### Ionisation energy, electron affinity and band gap for a set of films with (10-10) faces

Here we present ionisation energy, electron affinity and band gap for 11 films with (10-10) faces, all calculated with HSE06@PBE in GPAW. Before the calculations, the structures were relaxed using r2SCAN.

| crystal | crystal structure | film | ionisation energy (eV) | electron affinity (eV) | band gap (eV) |
|---|---|---|---|---|---|
| BeS(10-10) | wurtzite | 17.7 Å | 6.984 | 2.458 | 4.53 |
| MgCd5SeS5(10-10) | P31m | 6.2 Å | 6.727 | 3.676 | 3.05 |
| ZnSe(10-10) | wurtzite | 10.4 Å | 6.330 | 3.616 | 2.71 |
| KAgBr2(10-10) | P-3m1 | 3.7 Å | 6.314 | 2.721 | 3.59 |
| CdS(10-10) | NiAs type | 13.2 Å | 6.313 | 5.040 | 1.27 |
| Cd2SeS(10-10) | P6_3mc | 11.0 Å | 6.200 | 4.551 | 1.65 |
| GaP(10-10) | wurtzite | 16.6 Å | 5.614 | 3.542 | 2.07 |
| SiC(10-10) | wurtzite | 13.3 Å, H-capped | 5.508 | 1.933 | 3.58 |
| BP(10-10) | wurtzite | 13.8 Å | 5.338 | 4.087 | 1.25 |
| Mg3Se2S(10-10) | P-3m1 | 6.6 Å | 4.883 | 3.148 | 1.73 |
| NaLaTe2(10-10) | R-3m | 4.0 Å | 4.783 | 3.092 | 1.69 |

As a general tendency, the electron affinity is smaller in crystals whose band gap is larger. For MgCd5SeS5(10-10) and NaLaTe2(10-10) the pattern is reversed: MgCd5SeS5(10-10) leads in band gap (3.05 eV against 1.69 eV), yet its electron affinity is larger (3.676 eV against 3.092 eV). The band gap ranges from 1.25 eV for BP(10-10) to 4.53 eV for BeS(10-10).